## Results for point defects in crystals that contain nitrogen: change in volume per atom and distance to the site's neighbours

The table lists the change in volume per atom and distance to the site's neighbours of 13 point defects in crystals that contain nitrogen. All values were calculated with r2SCAN in the unnamed code.

```
crystal     crystal structure                      defect  change in volume (%)  mean distance to neighbours (Å)
AlBN2                    P3m1                    8.33% Si                  1.88                            1.829
TiNb3N4                  Imm2                     12.5% C                  0.85                            2.201
TaW2Mo2N5               P-6m2                       20% C                  0.32                            2.184
Ca2Mg4AsN3                 Cm  Na-doped, cell of 30 atoms                 -0.69                            2.688
InN                 rock salt  Se-doped, cell of 32 atoms                  5.85                            2.575
MgGa2GeN4                 I-4  Si-doped, cell of 40 atoms                 -0.02                            1.774
CrMoCN                  P-6m2   B-doped, cell of 32 atoms                  0.60                            2.142
SiN2                     Pa-3  Bi-doped, cell of 48 atoms                  4.84                            2.189
NbN                   WC type  Ta-doped, cell of 36 atoms                 -0.03                            2.216
Zr3C2N                  P-31m   S-doped, cell of 36 atoms                  2.17                            2.522
PaN                 rock salt   Y-doped, cell of 54 atoms                 -0.24                            2.463
HfN                 rock salt   C-doped, cell of 32 atoms                  0.49                            2.243
YN                  rock salt  Sr-doped, cell of 54 atoms                  0.84                            2.575
```

No crystal in the table exceeds the change in volume per atom of Se-doped InN, which is 5.85 %. None falls below that of Na-doped Ca2Mg4AsN3, which is -0.69 %. A crystal's distance to the site's neighbours gives no clear hint of its change in volume per atom in this set. The distance to the site's neighbours is almost equal for TaW2Mo2N5 with 20% C and Bi-doped SiN2, at 2.184 Å and 2.189 Å. The change in volume per atom is not. It is 0.32 % for TaW2Mo2N5 with 20% C and 4.84 % for Bi-doped SiN2.